For 9 crystals that contain oxygen we calculated the effective electron mass, band gap and volume per atom with PBE+D3(BJ), running VASP, and the results are summarised below.

| crystal | structure | electron mass (mₑ) | band gap (eV) | volume per atom (Å³) |
|---|---|---|---|---|
| SiO2 | P6_222 | 0.523 | 5.606 | 13.83 |
| Sb3As5O12 | P1 | 0.992 | 3.214 | 16.35 |
| MgZnO2 | P-4m2 | 0.265 | 1.962 | 11.97 |
| AlGaO3 | R3m | 0.302 | 1.935 | 10.38 |
| MgZnO2 | Pmn2_1 | 0.278 | 1.796 | 12.49 |
| TaVWMoO11 | R3m | 0.824 | 1.337 | 14.95 |
| MgCdSnO3 | P4mm | 0.393 | 0.856 | 14.12 |
| Mg2CdSn3O6 | P4mm | 0.752 | 0.614 | 15.67 |
| InCuP2O6 | C2 | 0.872 | 0.531 | 12.62 |

At the top end, Sb3As5O12 reaches a volume per atom of 16.35 Å³, and at the bottom end AlGaO3 has 10.38 Å³. On the whole, the volume per atom is larger where the effective electron mass is larger. Not every pair fits. InCuP2O6 has an effective electron mass of 0.872 mₑ and MgCdSnO3 one of 0.393 mₑ, yet the volume per atom of InCuP2O6 (12.62 Å³) is smaller than that of MgCdSnO3 (14.12 Å³). Calculated with PBE+D3(BJ), band gaps generally come out smaller than measured ones. Bear in mind that some of these crystals exist only on paper, and calculations of this kind do not tell us which can be made.